VASP calculations with PBE give the lattice parameter c, volume per atom and Fermi velocity listed here for 6 crystals of the CdI2 type that contain silicon.

| crystal | c (Å) | volume per atom (Å³) | mean Fermi velocity (×10⁵ m/s) |
|---|---|---|---|
| MgSi2 | 4.90 | 19.422 | 8.74 |
| CaSi2 | 4.94 | 21.596 | 6.36 |
| SrSi2 | 5.16 | 23.680 | 6.13 |
| LiSi2 | 4.41 | 18.487 | 5.54 |
| Nb2Si | 5.38 | 17.893 | 5.46 |
| Ta2Si | 5.52 | 17.710 | 4.60 |

The largest volume per atom belongs to SrSi2 (23.680 Å³), the smallest to Ta2Si (17.710 Å³). Where the Fermi velocity is higher, the volume per atom is usually larger too. An exception: MgSi2 has a higher Fermi velocity than SrSi2 (8.74 ×10⁵ m/s against 6.13 ×10⁵ m/s), while its volume per atom is smaller (19.422 Å³ against 23.680 Å³).